Calculations with PBEsol in GPAW 26.7.0 give the formation energy, density and volume per atom of the 11 crystals of space group Pm-3m listed in the table below. Unlike the other columns, the mean atomic mass is not calculated but follows from the formula alone.

| crystal | formation energy (eV/atom) | mean atomic mass (u) | density (g/cm³) | volume per atom (Å³) |
|---|---|---|---|---|
| ScAl3N4 | -1.379 | 23 | 4.108 | 9.2 |
| Ti3VN4 | -1.703 | 31 | 5.687 | 9.1 |
| AlFe3H | -0.205 | 39 | 6.682 | 9.7 |
| Sc4As3P | -1.447 | 54 | 4.661 | 19.4 |
| Mn15Co | 0.107 | 55 | 8.485 | 10.8 |
| Li8Cd4PdSn3 | -0.328 | 60 | 5.861 | 17.1 |
| ZnSn3O4 | -0.837 | 61 | 6.910 | 14.6 |
| CeRh3B | -0.720 | 92 | 10.369 | 14.7 |
| Sn4Se3S | -0.437 | 93 | 6.035 | 25.6 |
| Ge3PbTe4 | -0.104 | 117 | 6.989 | 27.8 |
| ScPt3B | -0.624 | 128 | 14.293 | 14.9 |

As a broad tendency, the crystals with the higher density are also those with the higher mean atomic mass, but the tendency admits exceptions. One departure from the rule is found in Mn15Co, whose density of 8.485 g/cm³ is higher than the 6.035 g/cm³ of Sn4Se3S, while its mean atomic mass of 55 u is lower than the 93 u of Sn4Se3S.

One might expect Sn4Se3S, with its heavier atoms, to be the denser crystal. It is the less dense one because its volume per atom is 25.6 Å³, against 10.8 Å³ for Mn15Co, and density is mean atomic mass divided by this volume. Compare ZnSn3O4 and Ge3PbTe4, whose density values, 6.910 g/cm³ and 6.989 g/cm³, nearly coincide. The mean atomic mass is 61 u for ZnSn3O4 and 117 u for Ge3PbTe4, a clear difference.